Calculations with LDA in SIESTA have now been completed for 12 films that contain antimony, and the table presents the resulting ionisation energy and electron affinity. Structural relaxation had been carried out in advance with PBEsol, and the resulting geometries were used as given.

| crystal | crystal structure | film | ionisation energy (eV) | electron affinity (eV) |
|---|---|---|---|---|
| Li3SbO4(100) | I4/mmm | 10.4 Å | 6.091 | 4.5 |
| Al3In2SbAs4(11-20) | R3m | 4.2 Å | 5.452 | 3.8 |
| B2SbAs(11-20) | R3m | 7.1 Å | 5.207 | 4.8 |
| Ge15Sb2N18(0001) | – | 8 Å, Sb at the surface | 5.204 | 4.5 |
| Al6SbAsP4(010) | Cm | 17.9 Å | 5.116 | 4.6 |
| AlIn2Sb3(11-20) | P3m1 | 4.5 Å | 4.988 | 3.8 |
| In3SbAs2(11-20) | P3m1 | 6.6 Å | 4.926 | 4.6 |
| InBSbN(11-20) | R3m | 3.6 Å | 4.901 | 3.6 |
| CoSbS(001) | P2_13 | 11.5 Å | 4.788 | 4.7 |
| Ga3In2Sb5(11-20) | R3m | 6.7 Å | 4.701 | 4.6 |
| InSb(110) | zinc blende | 13.8 Å | 4.609 | 4.1 |
| Y2Ni2BiSb(11-20) | R3m | 8.9 Å | 3.526 | 3.4 |

At the upper end of the range, B2SbAs(11-20) reaches an electron affinity of 4.8 eV. At the lower end stands Y2Ni2BiSb(11-20), with 3.4 eV. No clear relation between electron affinity and ionisation energy is apparent in this table.